## Calculated Debye temperature, c-axis product of resistivity and mean free path, maximum zone-centre phonon frequency without LO shift and basal-plane Drude plasma energy for crystals of space group I4/mmm

I calculated the Debye temperature, c-axis product of resistivity and mean free path, maximum zone-centre phonon frequency without LO shift and basal-plane Drude plasma energy of 12 crystals of space group I4/mmm with r2SCAN, using the unnamed code, and the table lists the results.

| crystal | elastic Debye temperature (K) | c-axis product of resistivity and mean free path (×10⁻¹⁶ Ω m²) | max. phonon at Γ, no LO shift (cm⁻¹) | basal-plane Drude plasma energy (eV) |
|---|---|---|---|---|
| HfTi2C3 | 724.3 | 24.82 | 686 | 3.11 |
| HfTa2C3 | 586.1 | 8.65 | 650 | 6.76 |
| Ti2MoCN2 | 827.4 | 49.15 | 625 | 7.65 |
| HfTi2N3 | 699.5 | 23.07 | 616 | 7.78 |
| Ti2MoN3 | 717.7 | 12.16 | 603 | 7.82 |
| Zr3CN2 | 712.4 | 17.23 | 547 | 7.17 |
| TaMo2 | 396.0 | 10.63 | 280 | 7.19 |
| NbMo2 | 427.3 | 9.77 | 266 | 7.52 |
| NiCu2Pt | 307.3 | 10.05 | 248 | 6.28 |
| Pd3Mo | 387.9 | 21.50 | 222 | 5.55 |
| PtRhRu2 | 481.9 | 3.74 | 220 | 8.90 |
| TaW2 | 340.0 | 11.65 | 213 | 6.80 |

On the whole, the maximum zone-centre phonon frequency without LO shift is higher where the Debye temperature is higher. The maximum zone-centre phonon frequency without LO shift of Ti2MoN3 is lower than that of HfTa2C3 (603 cm⁻¹ against 650 cm⁻¹), even though Ti2MoN3 has the higher Debye temperature (717.7 K against 586.1 K). Averaged over the 4 crystals that contain titanium, the Debye temperature comes to 742.2 K, against 454.9 K for the rest. Of the crystals listed, Ti2MoCN2 has the highest Debye temperature, 827.4 K, and NiCu2Pt the lowest, 307.3 K.